### Young's modulus and mean nearest-neighbour distance of crystals of space group Pm that contain arsenic

Listed below are 10 crystals of space group Pm that contain arsenic, each with its Young's modulus and mean nearest-neighbour distance, all calculated with r2SCAN as implemented in VASP.

| crystal | Young's modulus (GPa) | mean nearest-neighbour distance (Å) |
|---|---|---|
| Al4AsP3 | 123.7 | 2.378 |
| Al3GaAs2P2 | 124.1 | 2.387 |
| GaAl3As4 | 111.8 | 2.454 |
| Al2Ga2Sb2AsP | 98.6 | 2.471 |
| Al3GaSbAs3 | 101.6 | 2.484 |
| AlGaSbAs | 95.4 | 2.513 |
| Al2In2BiAs3 | 80.4 | 2.535 |
| Al2GaInSb2As2 | 81.0 | 2.560 |
| In4AsP3 | 84.2 | 2.566 |
| AlInSbAs | 76.8 | 2.585 |

At the extremes of the table are AlInSbAs, whose mean nearest-neighbour distance of 2.585 Å is the largest mean nearest-neighbour distance listed, and Al4AsP3, whose mean nearest-neighbour distance of 2.378 Å is the smallest mean nearest-neighbour distance. The table shows a broad inverse tendency: where the mean nearest-neighbour distance is larger, the Young's modulus is usually lower. One departure concerns In4AsP3 and Al2In2BiAs3. With a mean nearest-neighbour distance of 2.566 Å, In4AsP3 exceeds Al2In2BiAs3 (2.535 Å), while its Young's modulus, at 84.2 GPa, is higher than that of Al2In2BiAs3, at 80.4 GPa.